Calculations with r2SCAN in VASP provided the basal-plane phonon-limited hole mobility at 300 K, effective electron mass and effective hole mass of the 11 crystals of four elements collected in the following table. Mobilities combine HSE06 bands (VASP) with GGA electron–phonon couplings (Quantum ESPRESSO).

```
crystal             basal-plane phonon-limited hole mobility at 300 K (cm²/(V s))  electron mass (mₑ)  hole mass (mₑ)
GaB2SbP2 (P3m1)                                                           2030.96                0.33           0.230
YSc2InN4 (P4mm)                                                            173.31                0.31           0.415
AlGa2InAs4 (P-4m2)                                                         359.16                0.06           0.136
YScIn2N4 (R3m)                                                             134.39                0.43           0.436
InSiCN (P3m1)                                                               57.16                0.23           0.540
Al2GaSbAs2 (I-4m2)                                                         668.93                0.20           0.196
Al2BAsP2 (P3m1)                                                            332.63                0.20           0.322
AlIn2AsP2 (I-4m2)                                                          351.33                0.11           0.208
MgZn2SeS2 (I-4m2)                                                           40.77                0.20           0.478
Al2InAsP2 (P3m1)                                                           247.89                0.34           0.292
Al2GaBiAs2 (I-4m2)                                                        2981.27                0.05           0.118
```

The effective hole mass and the basal-plane phonon-limited hole mobility at 300 K vary largely in opposite directions: a larger effective hole mass usually coincides with a lower basal-plane phonon-limited hole mobility at 300 K. GaB2SbP2 and AlGa2InAs4 do not follow the tendency. The effective hole mass is 0.230 mₑ for GaB2SbP2 and 0.136 mₑ for AlGa2InAs4, so larger for GaB2SbP2, while the basal-plane phonon-limited hole mobility at 300 K of GaB2SbP2 (2030.96 cm²/(V s)) is higher than that of AlGa2InAs4 (359.16 cm²/(V s)). The basal-plane phonon-limited hole mobility at 300 K ranges from 40.77 cm²/(V s) for MgZn2SeS2 to 2981.27 cm²/(V s) for Al2GaBiAs2.